### Density, Debye temperature, longitudinal speed of sound and Poisson's ratio of crystals of space group Pm-3m that contain boron

Each row gives the density, Debye temperature, longitudinal speed of sound and Poisson's ratio of one of 9 crystals of space group Pm-3m that contain boron, as calculated with r2SCAN in VASP.

| crystal | density (g/cm³) | elastic Debye temperature (K) | longitudinal speed of sound (km/s) | Poisson's ratio |
|---|---|---|---|---|
| BaB6 | 4.319 | 830.63 | 8.80 | 0.1457 |
| KB6 | 2.309 | 1038.67 | 11.20 | 0.1841 |
| SrB6 | 3.439 | 883.54 | 9.53 | 0.1900 |
| LaB6 | 4.726 | 822.99 | 8.81 | 0.1914 |
| Sc3InB | 4.200 | 454.57 | 6.23 | 0.2067 |
| EuB6 | 5.033 | 726.25 | 7.89 | 0.2075 |
| CaB6 | 2.456 | 935.93 | 10.62 | 0.2505 |
| YB6 | 3.732 | 754.97 | 8.93 | 0.2892 |
| YRh3B | 9.296 | 430.50 | 5.89 | 0.2966 |

Crystals with a higher longitudinal speed of sound mostly have a lower density. An exception: LaB6, with longitudinal speed of sound 8.81 km/s, has a density of 4.726 g/cm³, while Sc3InB, with longitudinal speed of sound 6.23 km/s, has 4.200 g/cm³. So LaB6 has the higher longitudinal speed of sound, but its density is higher. Going down the group, each step raises the density: CaB6 2.456 g/cm³, SrB6 3.439 g/cm³, BaB6 4.319 g/cm³. The highest density in the table belongs to YRh3B (9.296 g/cm³), the lowest to KB6 (2.309 g/cm³).